This table holds density and volume per atom of 10 crystals that contain lithium. None of it is measured. I calculated everything with RPBE in VASP. The mean atomic mass is not computed. I derived it from the formula.

| crystal | structure | mean atomic mass (u) | density (g/cm³) | volume per atom (Å³) |
|---|---|---|---|---|
| LiMg | CsCl type | 15.62 | 1.24 | 20.97 |
| Li3Al2 | R-3m | 14.96 | 1.50 | 16.60 |
| LiAl | Fd-3m | 16.96 | 1.71 | 16.44 |
| Li3Ge | Fm-3m | 23.36 | 2.49 | 15.61 |
| Li4Mg3Bi | Im-3m | 38.71 | 3.02 | 21.30 |
| LiNbO3 | R3c | 29.57 | 4.28 | 11.48 |
| LiGa2 | fluorite | 48.80 | 4.32 | 18.77 |
| Li2MgBi | P4/mmm | 61.79 | 4.63 | 22.14 |
| Li4MgBi3 | I4/mmm | 84.88 | 5.86 | 24.03 |
| LiBi | P4/mmm | 107.96 | 7.20 | 24.90 |

LiBi has the largest volume per atom in the table, 24.90 Å³. LiNbO3 has the smallest, 11.48 Å³. Crystals with a larger volume per atom mostly have a higher mean atomic mass too.

LiMg and LiNbO3 go against this. LiMg has the larger volume per atom (20.97 Å³ against 11.48 Å³), yet its mean atomic mass is lower: 15.62 u against 29.57 u. I split the table: 4 crystals contain bismuth, with a mean volume per atom of 23.09 Å³. The rest have a mean of 16.64 Å³.